## Sheets that contain magnesium: band gap and mean nearest-neighbour distance

Calculations with LDA in VASP were carried out for 9 sheets that contain magnesium. The table gives the resulting band gap and mean nearest-neighbour distance.

```
crystal    band gap (eV)  mean nearest-neighbour distance (Å)
MgI2                3.51                                2.879
Mg4I5Br3            3.58                                2.743
MgCl2               6.05                                2.467
MgPb2O3             2.65                                2.073
MgSn3O4             2.47                                2.054
MgGeSn2O4           2.44                                2.039
MgGe3O4             1.99                                1.988
MgGe2O3             2.48                                1.960
MgCu2O3             0.00                                1.908
```

The largest band gap in the table belongs to MgCl2, at 6.05 eV. The smallest belongs to MgCu2O3, at 0.00 eV. On the whole, the mean nearest-neighbour distance is larger where the band gap is larger, though the tendency is not strict.

Comparing MgCl2 with MgI2 gives a counterexample. The band gap is larger for MgCl2 (6.05 eV against 3.51 eV), while the mean nearest-neighbour distance is smaller (2.467 Å against 2.879 Å). For the 6 entries that contain oxygen, the band gap averages 2.00 eV. The remaining entries average 4.38 eV.